**The band gaps of crystals of space group Pm-3m**

Calculations with r2SCAN in GPAW provide the band gaps of 12 crystals of space group Pm-3m, which are set out in the table below. Structural relaxation had been performed earlier with PBEsol, and the resulting crystal structures were used as they were. Unlike the other columns, the mean atomic mass is not calculated but simply follows from the formula of each crystal.

| crystal | mean atomic mass (u) | band gap (eV) |
|---|---|---|
| ScAl3N4 | 22.7 | 2.601 |
| Si | 28.1 | 0.000 |
| V4C3N | 31.7 | 0.000 |
| MgZn3O4 | 35.6 | 1.848 |
| CsK3F4 | 40.8 | 5.784 |
| Na4Br3F | 43.8 | 5.139 |
| BaCa3S4 | 48.2 | 2.377 |
| Ca4TeSe3 | 65.6 | 2.268 |
| Sr4SeS3 | 65.7 | 2.806 |
| Zn3SbAs | 78.6 | 0.000 |
| Y3SnC | 79.5 | 0.000 |
| Sn4SeS3 | 81.2 | 0.000 |

No clear relation between the band gap and the mean atomic mass emerges from these results.